The table lists the change in volume per atom, distance to the site's neighbours and density of states near the Fermi level of 8 point defects in crystals that contain aluminium, as calculated with LAK in VASP.

```
crystal     crystal structure                      defect  change in volume (%)  mean distance to neighbours (Å)  DOS within 0.4 eV of the Fermi level (states/eV per atom)
Al3GaPN3                 P3m1  In-doped, cell of 32 atoms                 2.019                             2.16                                                       0.05
AlInB2P4                  R3m  Ge-doped, cell of 32 atoms                 3.738                             2.42                                                       0.07
Al2Pt            antifluorite                      25% Zn                 0.465                             2.60                                                       0.34
Al3Ir                P6_3/mmc                      25% Pt                 0.417                             2.69                                                       0.14
NbAl6W                 P4/mmm                    8.33% Zn                -0.323                             2.78                                                       0.25
TaAl3                  I4/mmm                    6.67% Zn                 0.123                             2.83                                                       0.20
Al10WMo                  P312  Pb-doped, cell of 36 atoms                 2.294                             2.89                                                       0.19
Ti6Al16Ir7              Fm-3m  Nb-doped, cell of 29 atoms                 0.038                             3.07                                                       0.35
```

The density of states near the Fermi level ranges from 0.05 states/eV per atom for In-doped Al3GaPN3 to 0.35 states/eV per atom for Nb-doped Ti6Al16Ir7. Where the density of states near the Fermi level is higher, the change in volume per atom is mostly smaller. An exception is found in Al2Pt with 25% Zn and TaAl3 with 6.67% Zn: the density of states near the Fermi level of Al2Pt with 25% Zn is higher (0.34 states/eV per atom against 0.20 states/eV per atom), yet its change in volume per atom is larger (0.465 % against 0.123 %).